## Table of lattice parameter a and density for crystals of space group P-4m2 that contain tellurium

For 12 crystals of space group P-4m2 that contain tellurium, the lattice parameter a and density given here come from PBEsol calculations run in GPAW. Mean atomic masses are taken from the formulas, not from the calculations.

```
crystal      a (Å)  mean atomic mass (u)  density (g/cm³)
Pb2TeS      4.9223                143.51            5.978
CuAsTe2     4.6560                 98.42            5.926
HgCdTe2     4.5965                142.05            6.895
MgCd3Te4    4.5753                108.99            5.368
NaCuHgTe2   4.5443                108.47            6.487
ZnCd3Te4    4.4936                114.13            5.874
ZnSnTe2     4.4177                109.82            5.228
ZnCdTe2     4.4166                108.25            5.853
MnZnTe2     4.3302                 93.88            5.393
GaAgTe2     4.3293                108.20            6.024
NaIn3P2Te2  4.2784                 85.57            4.620
Ni2TeSe     3.8984                 80.99            6.750
```

Pb2TeS has the largest lattice parameter a in the table (4.9223 Å), and Ni2TeSe has the smallest lattice parameter a (3.8984 Å). The lattice parameter a tends to follow the mean atomic mass: a higher mean atomic mass usually comes with a larger lattice parameter a. Compare ZnSnTe2 with CuAsTe2: the mean atomic mass is 109.82 u against 98.42 u, while the lattice parameter a is 4.4177 Å against 4.6560 Å, so the lattice parameter a of ZnSnTe2 is smaller despite its higher mean atomic mass.